**Results for crystals of two elements: density of states near the Fermi level, density and volume per atom**

The following table summarises density of states near the Fermi level, density and volume per atom for 18 crystals of two elements. The values were computed in VASP at the optB88-vdW level.

\begin{tabular}{lrrrr}
\hline
crystal & structure & DOS within 0.2 eV of the Fermi level (states/eV per atom) & density (g/cm³) & volume per atom (Å³) \\
\hline
Pt2Rh & I4/mmm & 2.023 & 18.0 & 15.2 \\
V7Cu & I4/mmm & 1.273 & 6.6 & 13.1 \\
AgPt2 & I4/mmm & 1.219 & 16.9 & 16.3 \\
IrSe2 & rutile & 1.187 & 9.0 & 21.5 \\
LuTe & WC type & 1.050 & 9.0 & 27.8 \\
NbRh & P4/mmm & 0.849 & 10.3 & 15.8 \\
RuSi2 & fluorite & 0.793 & 5.6 & 15.5 \\
SrMg3 & Fm-3m & 0.697 & 2.4 & 28.0 \\
InMo3 & P4/mmm & 0.677 & 9.7 & 17.2 \\
NiSe2 & Pnnm & 0.609 & 6.5 & 18.3 \\
PtSe2 & Pnnm & 0.597 & 9.1 & 21.6 \\
Al3Rh & Cu3Au type & 0.334 & 5.3 & 14.5 \\
AuSb2 & fluorite & 0.325 & 8.9 & 27.3 \\
NiSi2 & fluorite & 0.304 & 4.7 & 13.6 \\
Cu2Ag & I4/mmm & 0.303 & 9.3 & 13.9 \\
ThRh2 & P6\_3/mmc & 0.291 & 12.5 & 19.3 \\
Pt2Ge & P-62m & 0.231 & 15.9 & 16.1 \\
RuSi & CsCl type & 0.143 & 8.4 & 12.8 \\
\hline
\end{tabular}

The largest volume per atom in the table is found for SrMg3 (28.0 Å³), the smallest for RuSi (12.8 Å³). No consistent tendency linking the density of states near the Fermi level to the volume per atom is observed in the table. If the table is divided, the 3 crystals that contain silicon give a mean volume per atom of 14.0 Å³, and the others give 19.1 Å³.